Computed formation energy, minimum optical phonon frequency and maximum zone-centre phonon frequency without LO shift for crystals that contain strontium

All entries in the table come from MACE-MPA-0 calculations in MACE and give the formation energy, minimum optical phonon frequency and maximum zone-centre phonon frequency without LO shift of 15 crystals that contain strontium.

```
crystal              formation energy (eV/atom)  min. optical phonon at Γ (cm⁻¹)  max. phonon at Γ, no LO shift (cm⁻¹)
SrZrAl2O6 (R32)                          -3.126                           -235.9                                   766
SrZr3O6 (R32)                            -3.079                           -181.0                                   602
Sr2ZrPbO6 (P4/mmm)                       -2.555                            -93.0                                   701
SrAl2SnO6 (R32)                          -2.544                           -230.0                                   753
Sr2Li2Mg2O5 (P-3m1)                      -2.456                             93.7                                   573
BaSrSb4O12 (P2/m)                        -2.093                             63.6                                   664
SrLiO2 (P4/mmm)                          -2.039                             99.4                                   474
SrCaO4 (I422)                            -1.949                            155.6                                   807
Sr2Zr2Se5O (Amm2)                        -1.757                            -78.0                                   545
BaSrZr2S6 (P-6m2)                        -1.690                           -101.5                                   357
SrCaPt3O8 (R3m)                          -1.514                            119.0                                   560
SrTiNiAs2 (I-4m2)                        -0.879                             83.5                                   252
SrGa2Pd2 (I4/mmm)                        -0.725                             64.9                                   172
SrAl2InAs (P3m1)                         -0.293                             48.5                                   219
SrScFe4Ge4 (C2/m)                        -0.293                             39.1                                   218
```

Averaged over the 10 crystals that contain oxygen, the formation energy is -2.311 eV/atom, against -0.776 eV/atom for the rest. Across the table, a higher maximum zone-centre phonon frequency without LO shift generally occurs with a lower formation energy. SrCaO4 runs against this trend: its maximum zone-centre phonon frequency without LO shift is higher than that of SrZr3O6 (807 cm⁻¹ against 602 cm⁻¹), yet its formation energy is higher (-1.949 eV/atom against -3.079 eV/atom).

In this table, imaginary phonon frequencies are listed as negative values. Any negative entry therefore means that the structure is unstable in the given form. These results do not establish that every crystal listed can be made. Some exist only as computed structures.